Values of maximum atomic spin moment and maximum gap near the Fermi level are given for 13 point defects in crystals that contain oxygen. All were obtained from PBEsol calculations performed with GPAW 26.7.0.

| crystal | crystal structure | defect | max. spin moment of an atom (μB) | max. gap near the Fermi level (eV) |
|---|---|---|---|---|
| MoO3 | – | 8.33% P, sheet | 0.286 | 0.61 |
| Zr2HfTiO8 | P-42m | La-doped, cell of 24 atoms | 0.079 | 3.28 |
| HfSnO4 | Cmmm | Hf vacancy, cell of 23 atoms | 0.433 | 2.53 |
| Sc2AlInO6 | R3 | In vacancy, cell of 39 atoms | 0.317 | 3.55 |
| Mg2SiO4 | spinel | In-doped, cell of 28 atoms | 0.112 | 3.73 |
| TiSi2O6 | C222 | Ti vacancy, cell of 35 atoms | 0.515 | 3.22 |
| AlInO3 | R32 | Pb-doped, cell of 40 atoms | 0.200 | 1.25 |
| HfO2 | Pca2_1 | 25% Nb | 0.662 | 3.00 |
| SrTiO3 | R3m | 14.3% V | 0.641 | 1.46 |
| K2NiO2 | I4/mmm | K vacancy, −1% biaxial strain in the (001) plane, cell of 24 atoms | 1.327 | 0.54 |
| TiMnO3 | R-3 | Ti-on-Mn antisite, cell of 40 atoms | 4.116 | 0.57 |
| Ni2SiO4 | spinel | Al-doped, cell of 28 atoms | 1.553 | 0.57 |
| ZnCO3 | R-3c | Zn-on-C antisite, cell of 40 atoms | 0.249 | 3.30 |

Crystals with a larger maximum atomic spin moment generally have a smaller maximum gap near the Fermi level. Contrary to this tendency, the maximum gap near the Fermi level of the Ti vacancy in TiSi2O6 (3.22 eV) is larger than that of Pb-doped AlInO3 (1.25 eV), even though the maximum atomic spin moment of the Ti vacancy in TiSi2O6 (0.515 μB) is larger than that of Pb-doped AlInO3 (0.200 μB).

Another exception concerns HfO2 with 25% Nb and MoO3 with 8.33% P. The maximum atomic spin moment of HfO2 with 25% Nb, 0.662 μB, is larger than that of MoO3 with 8.33% P, 0.286 μB, yet the maximum gap near the Fermi level of HfO2 with 25% Nb, 3.00 eV, is larger than that of MoO3 with 8.33% P, 0.61 eV. The maximum gap near the Fermi level is largest for In-doped Mg2SiO4, at 3.73 eV, and smallest for the K vacancy in K2NiO2, at 0.54 eV.